We report here the shear modulus, Poisson's ratio and lattice parameter a of 19 crystals with the Heusler structure, each calculated with PBEsol in VASP 6.6.1.

```
crystal  shear modulus (GPa)  Poisson's ratio  a (Å)
TiRu2Sn                116.6            0.282   6.22
Ga2IrRu                105.8            0.308   6.00
Ga2CoRu                 97.3            0.302   5.85
CrBe2Co                 80.9            0.293   5.29
LuZrRu2                 77.4            0.305   6.51
LuTiRu2                 76.5            0.316   6.33
ZnNi2Cu                 63.4            0.345   5.63
LiGa2Ru                 47.8            0.338   5.98
MgNi2Ge                 45.3            0.357   5.83
Lu2MgAl                 39.4            0.239   7.11
MnRh2Si                 39.4            0.421   5.91
TaNi2Pb                 35.5            0.409   6.20
Lu2MgGa                 34.0            0.268   7.05
HfZnAu2                 22.9            0.431   6.49
Ac2ZnGe                 22.2            0.312   7.67
Ca2LiTl                 21.1            0.209   7.61
LiInAg2                 20.6            0.375   6.51
Ca2HgSb                 13.7            0.348   7.55
LaZnHg2                  8.9            0.438   7.18
```

Crystals with a larger lattice parameter a tend to have a lower shear modulus. Exceptions do occur. TiRu2Sn has a larger lattice parameter a than ZnNi2Cu (6.22 Å against 5.63 Å), yet its shear modulus is higher (116.6 GPa against 63.4 GPa).

In LuZrRu2 and MnRh2Si we find one more exception: LuZrRu2 has the larger lattice parameter a (6.51 Å vs. 5.91 Å), while its shear modulus is higher (77.4 GPa vs. 39.4 GPa). At 116.6 GPa, the shear modulus of TiRu2Sn is the highest in the table. That of LaZnHg2, 8.9 GPa, is the lowest. Although their lattice parameters a are almost equal, 6.51 Å for LuZrRu2 and 6.49 Å for HfZnAu2, the shear moduli differ markedly: 77.4 GPa against 22.9 GPa.